The table lists the minimum optical phonon frequency, maximum zone-centre phonon frequency without LO shift, minimum direct gap and formation energy of 10 crystals that contain oxygen, calculated with PBE+D3 in SIESTA 5.4.2.

```
crystal    structure  min. optical phonon at Γ (cm⁻¹)  max. phonon at Γ, no LO shift (cm⁻¹)  minimum direct gap (eV)  formation energy (eV/atom)
Bi2SeO2         R-3m                             38.5                                   317                      1.4                       -0.73
BaO2          I4/mmm                            149.0                                   872                      2.4                       -2.07
As2IBrO2        P4mm                           -128.9                                   459                      1.1                       -0.74
LiAgO         I4/mmm                             54.1                                   689                      1.7                       -1.08
Lu2AlGaO6         R3                            116.0                                   684                      4.2                       -3.03
ZnO         wurtzite                            116.1                                   528                      1.0                       -1.49
GaBiO3          R-3c                           -130.5                                   665                      2.4                       -1.51
LiBiO3           R-3                             88.9                                   523                      1.0                       -1.20
KNaH2O2           Pm                           -266.5                                  3610                      2.9                       -1.42
CsNaH2O2          Pm                           -166.1                                  3650                      2.6                       -1.40
```

On the whole, the maximum zone-centre phonon frequency without LO shift is higher where the minimum direct gap is larger, although the tendency is not strict. The tendency does not hold for Bi2SeO2 compared with ZnO. With minimum direct gap values of 1.4 eV and 1.0 eV, their maximum zone-centre phonon frequencies without LO shift are 317 cm⁻¹ and 528 cm⁻¹, so the maximum zone-centre phonon frequency without LO shift of Bi2SeO2 is lower.

The phonon frequencies are tabulated with imaginary values shown as negative. Any such value implies that the structure, in this form, is not stable.